Point defects in crystals that contain cobalt and their density of states near the Fermi level and maximum atomic spin moment

We use Quantum ESPRESSO 7.5 with PBEsol to calculate the density of states near the Fermi level and maximum atomic spin moment of 7 point defects in crystals that contain cobalt. The table shows the results.

```
crystal,crystal structure,defect,DOS within 0.4 eV of the Fermi level (states/eV per atom),max. spin moment of an atom (μB)
YCo5,P6/mmm,3.33% Cu,1.33,1.57
CoPd,P3m1,6.25% Fe,0.98,2.98
FeCoB2,Pmn2_1,12.5% Al,0.56,1.01
VAlFeCo,F-43m,"Co vacancy, cell of 31 atoms",0.80,0.58
FeCo,CsCl type,"Ru-doped, cell of 32 atoms",0.85,2.78
CoMo15,Pm-3m,"Mo vacancy (site 2 of 4), cell of 31 atoms",0.85,1.39
TaCoW2,F-43m,"Ta vacancy, cell of 31 atoms",0.86,1.25
```

CoPd with 6.25% Fe has the largest maximum atomic spin moment in the table (2.98 μB), and the Co vacancy in VAlFeCo has the smallest maximum atomic spin moment (0.58 μB). Crystals with a higher density of states near the Fermi level tend to have a larger maximum atomic spin moment as well. The Ta vacancy in TaCoW2 does not follow this trend. Its density of states near the Fermi level is higher than that of Ru-doped FeCo (0.86 states/eV per atom against 0.85 states/eV per atom), but its maximum atomic spin moment is smaller (1.25 μB against 2.78 μB). Ru-doped FeCo and the Ta vacancy in TaCoW2 have nearly the same density of states near the Fermi level (0.85 states/eV per atom and 0.86 states/eV per atom), but their maximum atomic spin moments differ clearly (2.78 μB and 1.25 μB).